# Effective electron mass and band gap of crystals that contain aluminium

For 13 crystals that contain aluminium we calculated the effective electron mass and band gap with vdW-DF-cx in SIESTA 5.4.2, and the results are gathered in the table below. Structure relaxation was done separately with PBE before the calculations shown here. The mean atomic mass in the table was not calculated but simply worked out from each formula.

```
crystal           electron mass (mₑ)  band gap (eV)  mean atomic mass (u)
Sc2Al2BN5 (R3m)                 1.80           2.12                 22.47
AlInO3 (R32)                    0.24           2.24                 37.96
Sc5AlN6 (P31m)                  0.46           0.73                 27.98
ScAl2GaB2N6 (Cm)                1.68           2.10                 22.86
Al3GaB2N6 (Cm)                  0.40           3.11                 21.36
ScAlInN3 (Cc)                   0.34           2.14                 38.13
Sc2AlGaB2N6 (Cm)                2.63           2.10                 24.36
Al4InSb5 (Imm2)                 0.06           0.87                 83.15
ScAl2N3 (Cc)                    0.86           2.91                 23.49
Al4SbAs2P (Amm2)                0.17           0.75                 51.31
Sr4AlSbO8 (C2/m)                0.47           2.32                 44.80
Sc2Al2InN5 (Cm)                 0.54           1.61                 32.87
AlInP2 (R3m)                    0.37           1.16                 50.94
```

The largest effective electron mass in the table belongs to Sc2AlGaB2N6 (2.63 mₑ), and the smallest to Al4InSb5 (0.06 mₑ). As a rule of thumb for this table, a higher mean atomic mass goes along with a smaller effective electron mass, though not in every case. Sc2AlGaB2N6 and Al3GaB2N6 break the pattern: Sc2AlGaB2N6 has the higher mean atomic mass of the two (24.36 u versus 21.36 u), and still its effective electron mass (2.63 mₑ) is larger than that of Al3GaB2N6 (0.40 mₑ). Splitting the table helps here: the 4 crystals that contain boron reach a mean effective electron mass of 1.63 mₑ, and the remaining ones 0.39 mₑ.